# Volumes per atom of crystals of three elements

The following table gives calculated volumes per atom for 9 crystals of three elements. The calculations used LDA and were carried out with SIESTA. The mean atomic mass is not a calculated result. It follows directly from the chemical formula.

```
crystal            mean atomic mass (u)  volume per atom (Å³)
SiSbI (P3m1)                       92.2                27.448
Ga4TeSe3 (P6_3mc)                  80.4                25.159
Ta2Se3S (P3m1)                    105.1                19.645
ZrTiAg (P4/nmm)                    82.3                17.936
Pd4Si3Ge (Pm)                      72.8                14.626
ZrHfO4 (Pc)                        55.6                10.854
AlInO3 (C2/m)                      38.0                10.647
MgCuO2 (P-6m2)                     30.0                10.540
HfMoO4 (P2_1)                      56.4                10.527
```

As a tendency, the volume per atom is larger for crystals whose mean atomic mass is higher. HfMoO4 and AlInO3 run against the tendency: with a mean atomic mass of 56.4 u against 38.0 u, HfMoO4 has the higher mean atomic mass, whereas its volume per atom, 10.527 Å³ against 10.647 Å³, is smaller. The 4 crystals that contain oxygen have a mean volume per atom of 10.642 Å³, compared with 20.963 Å³ for the others. As is usual for LDA, the volumes here are expected to be slightly smaller than measured, and the densities slightly higher.